### Computed effective electron mass, mean nearest-neighbour distance and minimum direct gap across crystals of four elements

For this table we calculated the effective electron mass, mean nearest-neighbour distance and minimum direct gap of 8 crystals of four elements, using PBE+D3(BJ) as implemented in VASP.

| crystal | electron mass (mₑ) | mean nearest-neighbour distance (Å) | minimum direct gap (eV) |
|---|---|---|---|
| Nb2BiSbCl16 (C2) | 2.4 | 2.385 | 1.6 |
| LuScBr2O2 (P4mm) | 2.1 | 2.431 | 3.8 |
| Li2Be2CS (P4mm) | 0.8 | 2.039 | 2.1 |
| Ba2SnPbCl8 (P4mm) | 0.6 | 2.848 | 3.1 |
| WMoTe2Se2 (Pm) | 0.6 | 2.612 | 1.1 |
| HfSn3Se4S4 (Pm) | 0.5 | 2.615 | 0.8 |
| ScAlTeSe2 (R3m) | 0.4 | 2.659 | 1.4 |
| InBi3Se3S3 (R3m) | 0.2 | 2.788 | 0.5 |

Among the crystals in the table, Ba2SnPbCl8 has the largest mean nearest-neighbour distance at 2.848 Å, and Li2Be2CS has the smallest at 2.039 Å. Crystals with a larger mean nearest-neighbour distance tend to have a smaller effective electron mass, though not in every case. One exception is Ba2SnPbCl8. Its mean nearest-neighbour distance is larger than that of ScAlTeSe2 (2.848 Å against 2.659 Å), yet its effective electron mass is larger (0.6 mₑ against 0.4 mₑ).